## Crystals that contain chlorine: volume per atom, minimum optical phonon frequency and maximum zone-centre phonon frequency without LO shift

The table below gives the volume per atom, minimum optical phonon frequency and maximum zone-centre phonon frequency without LO shift of 16 crystals that contain chlorine, as calculated with PET-MAD-S 1.6 in UPET 0.3.1.

```
crystal                volume per atom (Å³)  min. optical phonon at Γ (cm⁻¹)  max. phonon at Γ, no LO shift (cm⁻¹)
Cs3BrCl2 (P-6m2)                       44.3                             35.9                                149.10
CsKICl (R3m)                           43.0                             55.8                                128.56
CsTlCl2 (P-3m1)                        37.6                             26.9                                148.15
CsRbTlSbCl6 (F-43m)                    35.6                            -58.0                                261.59
CaBrCl (Cmmm)                          31.0                             10.3                                235.40
CsRbPtCl6 (F-43m)                      29.3                             61.5                                333.35
Ca2PCl (P3m1)                          28.6                             99.2                                273.13
Cs2AgAsCl6 (Fm-3m)                     28.4                             52.5                                275.61
InCuAsCl (I2_12_12_1)                  24.4                             31.0                                262.97
Mg2SnPCl3 (P4/mmm)                     22.8                             49.6                                272.44
Zn2SnPCl3 (P4/mmm)                     21.9                            -64.0                                231.62
CaSnNCl (R3m)                          21.5                             82.7                                479.04
LiGaPdCl6 (P-31c)                      19.9                            -73.6                                292.64
Mg4Cl5F3 (P-43m)                       17.0                           -196.4                                362.25
Cu2NCl (C2)                            14.3                             61.4                                583.98
Li2HCl (R-3m)                          13.2                            178.7                                751.45
```

A tendency is apparent: the volume per atom is mostly smaller in those crystals where the maximum zone-centre phonon frequency without LO shift is higher. Compare CsRbPtCl6 and Zn2SnPCl3: the maximum zone-centre phonon frequency without LO shift is higher for CsRbPtCl6 (333.35 cm⁻¹ against 231.62 cm⁻¹), whereas the volume per atom of CsRbPtCl6 is larger (29.3 Å³ against 21.9 Å³). This does not follow the tendency. The largest volume per atom in the table belongs to Cs3BrCl2 (44.3 Å³). The smallest is that of Li2HCl (13.2 Å³). The mean volume per atom is 36.4 Å³ for the 6 crystals that contain caesium, as against 21.5 Å³ for the rest of the table. Negative values in the phonon table are to be read as imaginary frequencies, and their presence shows that the structure, in this form, is not stable.